Below are 13 crystals of space group F-43m. Their net spin moments per atom come from calculations with PBE in PySCF. The structures used here come from an earlier relaxation with PBEsol. Unlike the other columns, the mean atomic mass is not calculated. It is taken from the formula.

```
crystal	net moment per atom (μB)	mean atomic mass (u)
EuCdCuPd	1.762	109
ErNi4Au	0.672	100
RbKCrF6	0.222	32
LuYFe4	1.045	81
FeCoRuSi	1.169	61
LaLuFe4	1.293	90
LaGdPd4	1.200	120
BaSrMnWO6	0.497	56
TbLuFe4	0.102	93
AlMo4S8	0.000	51
LaGdPt4	1.192	179
MnCoRuSi	1.001	61
LaGdAu4	1.304	181
```

Of all the crystals, EuCdCuPd has the largest net spin moment per atom (1.762 μB). AlMo4S8 has the smallest net spin moment per atom (0.000 μB). There is a trend in the table. Crystals with a larger net spin moment per atom tend to have a higher mean atomic mass. An exception is FeCoRuSi. Its net spin moment per atom is larger than that of TbLuFe4, at 1.169 μB against 0.102 μB. Its mean atomic mass is lower, though, at 61 u against 93 u. EuCdCuPd and LaGdPt4 are also an exception. EuCdCuPd has the larger net spin moment per atom (1.762 μB against 1.192 μB), but its mean atomic mass is lower (109 u against 179 u). A similar net spin moment per atom does not mean a similar mean atomic mass. LaLuFe4 and LaGdAu4 have 1.293 μB and 1.304 μB for net spin moment per atom. For mean atomic mass they have 90 u and 181 u. Taking only the 4 crystals that contain lanthanum, the mean net spin moment per atom is 1.247 μB. Taking all the others, it is 0.719 μB.